Each row gives the electron affinity and ionisation energy of one of 10 films that contain lead, as calculated with PBEsol in VASP 6.6.1.

```
crystal              crystal structure                    film  electron affinity (eV)  ionisation energy (eV)
Ba6Sn3Pb3S4O14(100)                  –   9 Å, S at the surface                     6.4                    6.49
V2Pt2SiPb(110)                       –  8 Å, Pb at the surface                     4.5                    4.47
PbTe(110)                    rock salt                  11.5 Å                     4.3                    4.54
Pb2TeS(010)                          –   8 Å, S at the surface                     4.3                    4.81
SnPb4Te3S2(11-20)                 R-3m                   8.8 Å                     3.8                    4.66
CdPbTeSe(11-20)                   P3m1                  11.6 Å                     3.7                    4.84
Pb2SeS(100)                     P4/nmm                   8.6 Å                     3.5                    4.56
SnPb2Se3(11-20)                  P-3m1                   4.3 Å                     3.4                    4.62
Pb5Se4S(110)                    I4/mmm                   6.1 Å                     3.2                    4.39
CsPbI3(010)                       Pnma                   4.8 Å                     2.9                    6.01
```

Of all entries, Ba6Sn3Pb3S4O14(100) has the largest electron affinity, at 6.4 eV, and CsPbI3(010) the smallest, at 2.9 eV. Sorting by electron affinity gives no recognisable order in ionisation energy.